# Calculated mean nearest-neighbour distance, density and formation energy of crystals of space group P-42m

The table lists the mean nearest-neighbour distance, density and formation energy of 9 crystals of space group P-42m. All values were calculated with SevenNet-l3i5 in SevenNet 0.13.0.

| crystal | mean nearest-neighbour distance (Å) | density (g/cm³) | formation energy (eV/atom) |
|---|---|---|---|
| Li2AuAsSe4 | 2.47 | 4.96 | -0.455 |
| Al2GaInN4 | 1.96 | 5.05 | -0.779 |
| ZrHf2TiS8 | 2.49 | 5.14 | -1.257 |
| ScGa2InN4 | 2.03 | 5.48 | -0.601 |
| ZrHf3S8 | 2.56 | 5.87 | -1.331 |
| HfTi3O8 | 1.91 | 6.03 | -3.063 |
| ZrHf2TiSe8 | 2.63 | 6.58 | -1.031 |
| Zr2HfGeO8 | 1.97 | 7.00 | -2.971 |
| ZrHf2TiO8 | 2.00 | 7.84 | -3.334 |

The formation energy tends to fall as the density rises. When the density is higher, the formation energy is mostly lower. ZrHf2TiSe8 and ZrHf3S8 go against this trend. ZrHf2TiSe8 has the higher density of the two, 6.58 g/cm³ against 5.87 g/cm³. Yet its formation energy is higher: -1.031 eV/atom against -1.331 eV/atom. The formation energy is highest for Li2AuAsSe4, at -0.455 eV/atom. It is lowest for ZrHf2TiO8, at -3.334 eV/atom.